## Calculated Fermi velocity, density of states near the Fermi level, formation energy and lattice parameter a of crystals with the Heusler structure that contain silver

For 10 crystals with the Heusler structure that contain silver I computed the Fermi velocity, density of states near the Fermi level, formation energy and lattice parameter a with PBE in Quantum ESPRESSO 7.5. The table gives the results.

```json
[
  {"crystal": "Li2AgAu", "mean Fermi velocity (×10⁵ m/s)": 9.689, "DOS within 0.2 eV of the Fermi level (states/eV per atom)": 0.3, "formation energy (eV/atom)": -0.405, "a (Å)": 6.282},
  {"crystal": "LuInAg2", "mean Fermi velocity (×10⁵ m/s)": 7.741, "DOS within 0.2 eV of the Fermi level (states/eV per atom)": 0.4, "formation energy (eV/atom)": -0.366, "a (Å)": 6.911},
  {"crystal": "Li2AgBi", "mean Fermi velocity (×10⁵ m/s)": 6.922, "DOS within 0.2 eV of the Fermi level (states/eV per atom)": 0.3, "formation energy (eV/atom)": -0.360, "a (Å)": 6.724},
  {"crystal": "Li2AgSn", "mean Fermi velocity (×10⁵ m/s)": 10.439, "DOS within 0.2 eV of the Fermi level (states/eV per atom)": 0.3, "formation energy (eV/atom)": -0.314, "a (Å)": 6.529},
  {"crystal": "LiAg2Sn", "mean Fermi velocity (×10⁵ m/s)": 11.685, "DOS within 0.2 eV of the Fermi level (states/eV per atom)": 0.2, "formation energy (eV/atom)": -0.233, "a (Å)": 6.660},
  {"crystal": "Li2TlAg", "mean Fermi velocity (×10⁵ m/s)": 10.631, "DOS within 0.2 eV of the Fermi level (states/eV per atom)": 0.3, "formation energy (eV/atom)": -0.228, "a (Å)": 6.611},
  {"crystal": "Li2AlAg", "mean Fermi velocity (×10⁵ m/s)": 10.329, "DOS within 0.2 eV of the Fermi level (states/eV per atom)": 0.3, "formation energy (eV/atom)": -0.161, "a (Å)": 6.266},
  {"crystal": "LiAg2Pb", "mean Fermi velocity (×10⁵ m/s)": 9.830, "DOS within 0.2 eV of the Fermi level (states/eV per atom)": 0.3, "formation energy (eV/atom)": -0.126, "a (Å)": 6.852},
  {"crystal": "InAg2Au", "mean Fermi velocity (×10⁵ m/s)": 12.841, "DOS within 0.2 eV of the Fermi level (states/eV per atom)": 0.3, "formation energy (eV/atom)": -0.052, "a (Å)": 6.723},
  {"crystal": "AgRu2W", "mean Fermi velocity (×10⁵ m/s)": 3.157, "DOS within 0.2 eV of the Fermi level (states/eV per atom)": 1.0, "formation energy (eV/atom)": 0.366, "a (Å)": 6.240}
]
```

In this table I see no clear relation between the formation energy and the lattice parameter a. LuInAg2 has the largest lattice parameter a in the table (6.911 Å), and AgRu2W has the smallest lattice parameter a (6.240 Å).